## Crystals of space group Pm-3n compared by lattice parameter a, longitudinal speed of sound, Debye temperature and Poisson's ratio

For 8 crystals of space group Pm-3n we calculated lattice parameter a, longitudinal speed of sound, Debye temperature and Poisson's ratio with MACE-MPA-0, using MACE, and collected the results in the table.

| crystal | a (Å) | longitudinal speed of sound (km/s) | elastic Debye temperature (K) | Poisson's ratio |
|---|---|---|---|---|
| Mo3Ge | 4.968 | 6.357 | 418.8 | 0.34 |
| AgMo3 | 5.037 | 5.881 | 333.3 | 0.39 |
| Nb3In | 5.329 | 4.647 | 311.4 | 0.30 |
| Fe3As | 4.598 | 5.684 | 380.4 | 0.37 |
| Nb3Cd | 5.293 | 4.624 | 303.4 | 0.31 |
| TcW3 | 4.975 | 5.355 | 339.1 | 0.36 |
| Ta3Pd | 5.147 | 4.425 | 278.4 | 0.35 |
| PtW3 | 4.988 | 4.905 | 274.1 | 0.40 |

Crystals with a higher longitudinal speed of sound mostly have a smaller lattice parameter a. AgMo3 and TcW3 go against this. The longitudinal speed of sound is 5.881 km/s for AgMo3 and 5.355 km/s for TcW3, while the lattice parameter a is 5.037 Å for AgMo3 and 4.975 Å for TcW3, so AgMo3 has the larger lattice parameter a despite its higher longitudinal speed of sound. Nb3In and Ta3Pd also go against the tendency. The longitudinal speed of sound of Nb3In is higher, at 4.647 km/s compared with 4.425 km/s for Ta3Pd, but its lattice parameter a is larger, with 5.329 Å against 5.147 Å. For the lattice parameter a, the two ends of the table are Fe3As at 4.598 Å and Nb3In at 5.329 Å.